This section collects lattice parameter a, minimum direct gap and formation energy for 15 crystals of space group P3m1 that contain nitrogen. All values are my own LDA results from VASP.

| crystal | a (Å) | minimum direct gap (eV) | formation energy (eV/atom) |
|---|---|---|---|
| Al3GaB2N6 | 2.9383 | 3.79 | -1.22 |
| ScAl2GaN4 | 3.1938 | 2.90 | -1.50 |
| YAl4GaN6 | 3.1868 | 2.58 | -1.47 |
| YAlN2 | 3.4327 | 2.56 | -1.53 |
| AlGa5N6 | 3.1451 | 2.35 | -0.96 |
| ScGa5N6 | 3.1996 | 2.24 | -0.96 |
| YScInN3 | 3.2980 | 1.93 | -1.44 |
| YGa5N6 | 3.2314 | 1.80 | -0.87 |
| MgTiN2 | 3.0435 | 1.77 | -1.53 |
| Al4InBN6 | 3.0808 | 1.40 | -1.19 |
| HfCdN2 | 3.2704 | 1.29 | -1.09 |
| LuInN2 | 3.6166 | 1.13 | -1.08 |
| Ga2InBN4 | 3.1000 | 1.06 | -0.45 |
| Ga7InN8 | 3.1943 | 0.97 | -0.70 |
| Ga5InN6 | 3.2078 | 0.93 | -0.66 |

- Of all entries, LuInN2 shows the largest lattice parameter a (3.6166 Å) and Al3GaB2N6 the smallest (2.9383 Å).
- There is no evident tendency linking lattice parameter a and minimum direct gap among these entries.
- Although the lattice parameter a of ScAl2GaN4 (3.1938 Å) is close to that of Ga5InN6 (3.2078 Å), their values of minimum direct gap, 2.90 eV and 0.93 eV, are well separated.